The table below lists the formation energy, density, electron–phonon coupling constant and c-axis phonon-limited resistivity at 300 K of 7 crystals of space group P6_3/mmc, all calculated with r2SCAN in the unnamed code.

```
crystal  formation energy (eV/atom)  density (g/cm³)  electron–phonon coupling λ  c-axis phonon-limited resistivity at 300 K (μΩ cm)
Ti3GaN2                       −1.53              5.7                        0.63                                               87.89
Hf2GaC                        −0.87             11.2                        0.29                                               69.85
Ti2AlC                        −0.83              4.0                        0.16                                               32.25
Zr2AlN                        −1.21              5.7                        0.39                                               30.46
Ti2AlN                        −1.30              4.3                        0.28                                               24.27
Hf2AlN                        −1.17             10.6                        0.33                                               23.69
Ru3Mo                         −0.05             11.9                        0.78                                               15.27
```

In most cases, the crystals with a higher density also show a larger electron–phonon coupling constant. Exceptions exist. For Hf2GaC, the density is 11.2 g/cm³ and the electron–phonon coupling constant 0.29, for Ti3GaN2 they are 5.7 g/cm³ and 0.63, so the density of Hf2GaC is higher while its electron–phonon coupling constant is smaller. The table spans electron–phonon coupling constant values from 0.16 for Ti2AlC up to 0.78 for Ru3Mo. A mean electron–phonon coupling constant of 0.29 applies to the 4 crystals that contain aluminium, against 0.57 for all other entries.